Using SevenNet-0 in SevenNet 0.13.0, we calculated the density and volume per atom of 12 crystals that contain selenium, and the results are collected in the table below. The mean atomic mass in the table is not a calculated result, but follows directly from each formula.

\begin{tabular}{lrrrr}
\hline
crystal & structure & mean atomic mass (u) & density (g/cm³) & volume per atom (Å³) \\
\hline
SeO2 & P4\_12\_12 & 36.99 & 3.770 & 16.3 \\
Ti9Se2 & Pbam & 53.52 & 5.335 & 16.7 \\
Mg3ZnSe4 & Pm-3m & 56.77 & 4.561 & 20.7 \\
ZrTiSe4 & P2\_1 & 75.83 & 5.591 & 22.5 \\
Li2TaNbSe6 & R3 & 76.16 & 5.565 & 22.7 \\
Zn6Te3SeS2 & P31m & 76.51 & 5.007 & 25.4 \\
CdCu2SnSe4 & I-42m & 84.26 & 5.517 & 25.4 \\
TaV2MoSe6 & R3 & 85.26 & 6.952 & 20.4 \\
CdGeSe2 & P4/mmm & 85.75 & 6.138 & 23.2 \\
ZnCd3Te2Se2 & P3m1 & 101.97 & 5.405 & 31.3 \\
SnPb2SeS2 & P3m1 & 112.70 & 6.842 & 27.4 \\
NbTl3Se4 & I-43m & 127.74 & 6.530 & 32.5 \\
\hline
\end{tabular}

A higher mean atomic mass tends to go with a larger volume per atom in this table. One pair that breaks the pattern is TaV2MoSe6 and Li2TaNbSe6. Although TaV2MoSe6 has a higher mean atomic mass (85.26 u, compared with 76.16 u for Li2TaNbSe6), its volume per atom is smaller (20.4 Å³, compared with 22.7 Å³). No crystal in the table has a volume per atom above that of NbTl3Se4, which comes to 32.5 Å³, and none falls below that of SeO2, at 16.3 Å³.

Not all of these crystals have necessarily been made, and calculations like these cannot show whether they can be. Some exist only in theory.